**Electron affinity, surface energy, band gap and ionisation energy across films with (100) faces that contain sulfur**

Below you'll find electron affinity, surface energy, band gap and ionisation energy for 14 films with (100) faces that contain sulfur. These are calculated values. I used Quantum ESPRESSO with PBEsol.

| crystal | crystal structure | film | electron affinity (eV) | surface energy (J/m²) | band gap (eV) | ionisation energy (eV) |
|---|---|---|---|---|---|---|
| AlPS4(100) | I-4 | 8.3 Å | 4.505 | 0.369 | 1.9 | 6.426 |
| Zn2SeS(100) | Pmn2_1 | 7.8 Å | 3.582 | 0.395 | 2.4 | 6.005 |
| ZnCd4Se2S3(100) | Imm2 | 4.1 Å | 3.799 | 0.319 | 2.1 | 5.922 |
| VBS4(100) | I-4 | 5.0 Å | 5.434 | −0.034 | 0.4 | 5.880 |
| Zn4CdSe4S(100) | Imm2 | 4.0 Å | 3.484 | 0.340 | 2.3 | 5.822 |
| Cd5Se2S3(100) | I-4m2 | 8.4 Å | 4.364 | 0.379 | 1.4 | 5.789 |
| ScBS3(100) | I-4m2 | 3.4 Å | 4.544 | 0.511 | 1.1 | 5.693 |
| Zn5Se4S(100) | I-4m2 | 5.9 Å | 3.732 | 0.464 | 1.9 | 5.675 |
| Cd2HgSe2S(100) | Imm2 | 6.4 Å | 4.411 | 0.339 | 1.1 | 5.537 |
| Hg5SeS4(100) | I-4m2 | 6.3 Å | 4.699 | 0.263 | 0.7 | 5.417 |
| Pb2SeS(100) | Pmn2_1 | 4.3 Å | 3.233 | 0.256 | 1.6 | 4.829 |
| Pb5Se3S2(100) | I4/mmm | 8.5 Å | 3.596 | 0.348 | 1.0 | 4.623 |
| Sr2MgB2S6(100) | C2/m | 9.7 Å | 2.845 | 0.490 | 1.6 | 4.444 |
| KHS(100) | P2_1/m | 8.4 Å | 1.436 | 0.232 | 3.0 | 4.433 |

Crystals with a larger electron affinity mostly have a smaller band gap. It's a tendency, not a rule. Pb5Se3S2(100) and AlPS4(100) are a counterexample. With 4.505 eV against 3.596 eV, AlPS4(100) has the larger electron affinity. But its band gap is larger: 1.9 eV, against 1.0 eV for Pb5Se3S2(100). ZnCd4Se2S3(100) and Pb2SeS(100) are another exception. ZnCd4Se2S3(100) has the larger electron affinity, 3.799 eV against 3.233 eV. Still, its band gap is larger, 2.1 eV against 1.6 eV.